The formation energy and elastic constant C44 given here for 15 crystals that contain arsenic are calculated values (PET-OMat-S, UPET).

```
crystal     structure  formation energy (eV/atom)  C44 (GPa)
GaTlAs2        P4/mmm                      0.2550          5
AlCo2Ag2As       P3m1                      0.0508         27
Mn2CuAuAs2      P-4m2                      0.0237          8
Ni2AsI          P-6m2                     −0.0165          8
Cd2GePbAs4        I-4                     −0.0235         27
SnAs        rock salt                     −0.0528         24
Ru4AsP           P4mm                     −0.1096         49
NiAs2        fluorite                     −0.1168         25
BeGeAsP           R3m                     −0.1525         48
Al6Sb3As2P       P3m1                     −0.2839         29
NaFeNiAs2       I-4m2                     −0.3146         12
Ga5As2P3          R3m                     −0.3758         39
Mg4As2S        P4/mmm                     −0.5475         31
AlBAsN           P3m1                     −0.5598         65
Ba2SbAsS6       Fm-3m                     −0.8257         29
```

The highest elastic constant C44 in the table is found for AlBAsN, with 65 GPa. The lowest elastic constant C44 is that of GaTlAs2, with 5 GPa. A higher elastic constant C44 is mostly accompanied by a lower formation energy in this table.

An exception is Ru4AsP: its elastic constant C44 is higher than that of Ba2SbAsS6 (49 GPa against 29 GPa), yet its formation energy is higher (−0.1096 eV/atom against −0.8257 eV/atom). The same deviation occurs for AlCo2Ag2As relative to NaFeNiAs2. The higher elastic constant C44 belongs to AlCo2Ag2As (27 GPa vs. 12 GPa), but its formation energy is higher (0.0508 eV/atom vs. −0.3146 eV/atom). Grouping the table by whether the crystals contain phosphorus gives a mean elastic constant C44 of 41 GPa for those 4 crystals and 24 GPa for the others.